Calculated net spin moment per atom, density of states near the Fermi level and formation energy of crystals of two elements

Calculated values of the net spin moment per atom, density of states near the Fermi level and formation energy are presented for 9 crystals of two elements. The calculations were carried out with Quantum ESPRESSO at the PBE level.

| crystal | structure | net moment per atom (μB) | DOS within 0.2 eV of the Fermi level (states/eV per atom) | formation energy (eV/atom) |
|---|---|---|---|---|
| Co4Pd | Cmcm | 1.46 | 0.867 | 0.022 |
| MnAl | P4/mmm | 1.18 | 0.540 | -0.275 |
| FeNi3 | I4/mmm | 1.17 | 1.012 | -0.079 |
| FeGe | P6/mmm | 0.69 | 0.789 | -0.108 |
| FeB | I4_1/amd | 0.69 | 0.678 | -0.370 |
| Ni5Pt | P2/m | 0.62 | 1.667 | -0.018 |
| NiPd | NiAs type | 0.54 | 1.819 | 0.077 |
| TiSi2 | fluorite | 0.11 | 1.060 | 0.148 |
| FeTe | NiAs type | 0.00 | 1.999 | 0.185 |

In broad terms, the density of states near the Fermi level tends to be higher where the formation energy is higher. Comparing Co4Pd with FeNi3 illustrates a departure from the trend. With a formation energy of 0.022 eV/atom against -0.079 eV/atom, Co4Pd might be expected to follow the pattern, yet its density of states near the Fermi level of 0.867 states/eV per atom is lower than the 1.012 states/eV per atom found for FeNi3. Values of the formation energy range from -0.370 eV/atom for FeB to 0.185 eV/atom for FeTe.